## Crystals that contain magnesium and their bulk modulus, formation energy and maximum zone-centre phonon frequency without LO shift

This table covers 9 crystals that contain magnesium. For each, it gives the bulk modulus, formation energy and maximum zone-centre phonon frequency without LO shift. We calculated them with MACE-MPA-0 in MACE 0.3.16.

<table>
<tr><th>crystal</th><th>structure</th><th>bulk modulus (GPa)</th><th>formation energy (eV/atom)</th><th>max. phonon at Γ, no LO shift (cm⁻¹)</th></tr>
<tr><td>MgZn2CdSe4</td><td>Cm</td><td>48</td><td>-0.821</td><td>266.73</td></tr>
<tr><td>Y2Mg3As4</td><td>P-43m</td><td>51</td><td>-0.700</td><td>267.73</td></tr>
<tr><td>MgZn5Se6</td><td>R3</td><td>54</td><td>-0.807</td><td>267.27</td></tr>
<tr><td>MgTiO3</td><td>C2/c</td><td>96</td><td>-3.033</td><td>850.70</td></tr>
<tr><td>LaMg2TaO6</td><td>C2/m</td><td>126</td><td>-3.012</td><td>767.26</td></tr>
<tr><td>MgZn4CuO6</td><td>P3m1</td><td>127</td><td>-1.592</td><td>522.65</td></tr>
<tr><td>Mg4Ta2O9</td><td>P3c1</td><td>153</td><td>-2.969</td><td>797.36</td></tr>
<tr><td>Mg3ZnO4</td><td>C2/m</td><td>154</td><td>-2.488</td><td>524.42</td></tr>
<tr><td>MgNbC2</td><td>P4/mmm</td><td>208</td><td>0.113</td><td>504.58</td></tr>
</table>

Of all crystals here, MgTiO3 has the highest maximum zone-centre phonon frequency without LO shift, with 850.70 cm⁻¹. At the other end is MgZn2CdSe4, with 266.73 cm⁻¹. The maximum zone-centre phonon frequency without LO shift tends to fall as the formation energy rises. When the formation energy is higher, the maximum zone-centre phonon frequency without LO shift is mostly lower. MgNbC2 and MgZn2CdSe4 go against this trend. MgNbC2 has the higher formation energy of the two, 0.113 eV/atom against -0.821 eV/atom. Yet its maximum zone-centre phonon frequency without LO shift is higher: 504.58 cm⁻¹ against 266.73 cm⁻¹. The mean maximum zone-centre phonon frequency without LO shift is 692.48 cm⁻¹ for the 5 crystals that contain oxygen. It is 326.58 cm⁻¹ for the remaining ones.